Below are 6 films with (100) faces with their work function and surface energy. I computed every value in CP2K at the PBE+D3 level.

| crystal | crystal structure | film | work function (eV) | surface energy (J/m²) |
|---|---|---|---|---|
| CaN2(100) | I4/mmm | 5.4 Å | 2.6 | 0.8 |
| CsO2(100) | I4/mmm | 11.2 Å | 3.7 | 0.3 |
| LaCuSb2(100) | P4/nmm | 4.4 Å | 4.1 | 1.0 |
| CuAuSn2(100) | Pnnm | 10.5 Å | 4.5 | 1.3 |
| Bi2SO2(100) | I4/mmm | 5.7 Å | 4.5 | 1.0 |
| Si2Ge3C(100) | Imm2 | 7.2 Å | 4.8 | 1.0 |

The work function is largest for Si2Ge3C(100), at 4.8 eV, and smallest for CaN2(100), at 2.6 eV. As a rule, the surface energy is higher where the work function is larger, though not in every case. Against this tendency, the surface energy of Si2Ge3C(100) (1.0 J/m²) is lower than that of CuAuSn2(100) (1.3 J/m²), although Si2Ge3C(100) has a larger work function (4.8 eV against 4.5 eV).